This memo covers 9 crystals of space group P4mm. Their lattice parameter a, formation energy and density come from rVV10 calculations run in the unnamed plane-wave code and are given in the table that follows. Note for newcomers: the mean atomic mass column comes from the chemical formula, not from the calculations.

```
crystal     mean atomic mass (u)  a (Å)  formation energy (eV/atom)  density (g/cm³)
GeSnO2                      55.8   3.77                     -1.3187             5.52
GeSn3O4                     61.6   3.83                     -1.3760             5.75
TiSnPb2O6                   67.7   3.91                     -2.0166             7.76
Mn2SeS                      55.2   3.97                     -0.5530             4.39
ZnCd3Sn2O6                  61.3   4.13                     -1.0301             6.15
CdPbO2                      87.9   4.29                     -1.0226             7.87
GeSnS2                      63.9   4.83                     -0.3506             4.31
GeSnSe2                     87.3   5.10                     -0.1813             5.30
GeSnTe2                    111.6   5.42                      0.0238             5.82
```

In most rows, a higher formation energy is paired with a larger lattice parameter a. Treat this as a tendency, not a rule. GeSnO2 and TiSnPb2O6 go against this tendency. The formation energy of GeSnO2 (-1.3187 eV/atom) is higher than that of TiSnPb2O6 (-2.0166 eV/atom), yet its lattice parameter a (3.77 Å) is smaller than the lattice parameter a of TiSnPb2O6 (3.91 Å). For the 5 crystals that contain oxygen, the mean formation energy comes to -1.3528 eV/atom. For all others it comes to -0.2653 eV/atom.